The table holds the elastic constant C44, elastic constant C11, Young's modulus and elastic constant C13 of 10 crystals of space group R3 that contain germanium. All values are my own calculations with MACE-MPA-0, run in MACE 0.3.16.

| crystal | C44 (GPa) | C11 (GPa) | Young's modulus (GPa) | C13 (GPa) |
|---|---|---|---|---|
| Zn2Cd2GeSn3O12 | 8 | 238.4 | 68.5 | 56.57 |
| TiBe2GeO6 | 6 | 343.6 | 93.9 | 2.60 |
| MnCo3Ge3Pb | 36 | 160.2 | 98.3 | 73.41 |
| Si5Ge2PbC4 | 30 | 145.6 | 100.2 | 66.55 |
| Cd2SiGeO6 | 29 | 304.6 | 146.2 | 73.32 |
| Mn3MoGe4 | 72 | 194.0 | 165.9 | 56.11 |
| Zn2GePbO6 | 58 | 279.4 | 171.5 | 108.91 |
| Al2GeSnO6 | 57 | 290.2 | 174.6 | 66.39 |
| VCo3Si3Ge | 92 | 316.1 | 234.5 | 133.00 |
| Co3NiSi3Ge | 90 | 355.2 | 255.3 | 146.27 |

Of all entries, Co3NiSi3Ge comes out with the highest Young's modulus (255.3 GPa), while Zn2Cd2GeSn3O12 has the lowest (68.5 GPa). Where the Young's modulus is higher, the elastic constant C44 tends to be higher too, with some exceptions. Cd2SiGeO6 does not fit this: its Young's modulus is higher than that of MnCo3Ge3Pb (146.2 GPa against 98.3 GPa), yet its elastic constant C44 is lower (29 GPa against 36 GPa). Mean Young's modulus: 196.0 GPa over the 3 crystals that contain cobalt, 131.5 GPa over the rest. Calculations like these do not show whether all of these crystals can be made, and some of them exist only on paper.